The following table reports calculated density of states near the Fermi level and maximum atomic spin moment for 9 films with (111) faces, obtained with LDA in FLEUR MaX-R8.1. The geometries underlying these results were relaxed with PBE in a preceding step.

```
crystal,crystal structure,film,DOS within 0.2 eV of the Fermi level (states/eV per atom),max. spin moment of an atom (μB)
CeY2Sn9(111),–,"8 Å, Y at the surface",0.9,0.81
FeNi3(111),Cu3Au type,4.1 Å,1.3,2.81
Fe3Pt(111),Cu3Au type,6.5 Å,1.4,2.79
CoNi(111),–,"8 Å, Ni at the surface",1.5,1.67
Ni(111),–,"10 Å, Ni at the surface",1.9,0.66
Ni3Ag2(111),–,"10 Å, Ag at the surface",1.3,0.66
Fe2Ni3(111),–,"10 Å, Fe at the surface",1.5,2.37
Co(111),fcc,10.2 Å,1.2,1.73
CoRu(111),–,"8 Å, Ru at the surface",1.7,1.13
```

Within this set, the maximum atomic spin moment and the density of states near the Fermi level show no clear relation to each other.